# Crystals of space group Imm2: calculated densities

I ran PBE calculations in VASP for 8 crystals of space group Imm2, and the table gives the resulting densities. I took the mean atomic mass directly from the formula, as it did not come out of the calculations.

| crystal | mean atomic mass (u) | density (g/cm³) |
|---|---|---|
| YSc2In2N5 | 48 | 6.2 |
| Pd3PtSiGe3 | 95 | 10.0 |
| Al3AsN2 | 31 | 3.7 |
| Al3B4PN6 | 17 | 3.3 |
| MgZn4Te4Se | 88 | 5.0 |
| ZnCdSnO3 | 57 | 5.9 |
| In4BAsP4 | 67 | 4.7 |
| YNbO4 | 41 | 3.1 |

There was a general tendency for a higher mean atomic mass to go with a higher density. This did not hold for MgZn4Te4Se compared with YSc2In2N5. With a higher mean atomic mass of 88 u against 48 u, MgZn4Te4Se still had a lower density, 5.0 g/cm³ against 6.2 g/cm³. Density is the mean atomic mass over the volume per atom. For MgZn4Te4Se the volume per atom was 29.21 Å³, against 12.79 Å³ for YSc2In2N5, which was enough to make MgZn4Te4Se the less dense crystal even with its heavier atoms. In terms of density, Pd3PtSiGe3 was at the top with 10.0 g/cm³ and YNbO4 at the bottom with 3.1 g/cm³.

As is usual for PBE, the volumes were probably slightly too large and the densities correspondingly slightly too low.